## Static permittivity, refractive index and mean nearest-neighbour distance across a set of crystals of space group P2/m that contain oxygen

For 10 crystals of space group P2/m that contain oxygen, we calculated the static permittivity, refractive index and mean nearest-neighbour distance with PBEsol, running VASP 6.6.1. Here is what came out.

| crystal | static relative permittivity | long-wavelength refractive index | mean nearest-neighbour distance (Å) |
|---|---|---|---|
| Si3GeO8 | 11.40 | 1.914 | 1.7917 |
| SiGe3O8 | 13.12 | 2.031 | 1.8397 |
| SiGe2SnO8 | 13.21 | 2.063 | 1.8672 |
| ScAlCu2O4 | 12.24 | 2.451 | 1.8711 |
| ScInCu2O4 | 11.52 | 2.393 | 1.9019 |
| HfGe3O8 | 16.62 | 2.150 | 1.9150 |
| Ti3GeO8 | 127.05 | 2.625 | 1.9208 |
| Hf2GeSnO8 | 19.09 | 2.147 | 1.9929 |
| Mg4ZrSnO8 | 14.02 | 1.925 | 2.0363 |
| ZrHf3O8 | 28.14 | 2.197 | 2.0766 |

On the whole, the mean nearest-neighbour distance follows the static permittivity upward, although some crystals may not fit the trend. The trend does not hold for SiGe3O8 compared with ScInCu2O4. With 13.12 against 11.52, SiGe3O8 has the higher static permittivity, but its mean nearest-neighbour distance of 1.8397 Å is smaller than that of ScInCu2O4, which is 1.9019 Å. The mean nearest-neighbour distance is largest for ZrHf3O8 and smallest for Si3GeO8, with values of 2.0766 Å and 1.7917 Å.